For each of 12 arsenic-doped crystals that contain antimony, the table gives the change in volume per atom and gap between filled and empty levels as calculated with r2SCAN in VASP.

```
crystal	crystal structure	defect	change in volume (%)	gap between filled and empty levels (eV)
InAlSb2	R3m	As-doped, cell of 28 atoms	-1.69	0.75
CdSb2O6	P-31m	As-doped, cell of 27 atoms	-2.26	2.36
In4SbP3	P-43m	As-doped, cell of 32 atoms	0.59	0.30
CsRbAgSbCl6	F-43m	As-doped, cell of 40 atoms	-1.79	1.38
AlGa3Sb4	P3m1	As-doped, cell of 32 atoms	-1.37	0.19
CuSbS2	Pnma	As-doped, cell of 32 atoms	3.85	0.00
PbSbS2Br	C2/m	As-doped, cell of 30 atoms	0.32	0.00
BaSrCa2Sb2O	I4mm	As-doped, cell of 35 atoms	4.08	0.00
GaSb	zinc blende	As-doped, cell of 32 atoms	1.40	0.13
Mg2InSbN4	Pmn2_1	As-doped, cell of 32 atoms	-2.08	1.70
Li3SbTe4	P-43m	As-doped, cell of 32 atoms	-1.74	0.00
InSb	zinc blende	As-doped, cell of 32 atoms	-1.21	0.00
```

The change in volume per atom and the gap between filled and empty levels tend to move in opposite directions in this set. Against this trend, As-doped In4SbP3 has a gap between filled and empty levels of 0.30 eV, which is larger than the 0.00 eV of As-doped Li3SbTe4, although its change in volume per atom of 0.59 % is larger than the -1.74 % of As-doped Li3SbTe4.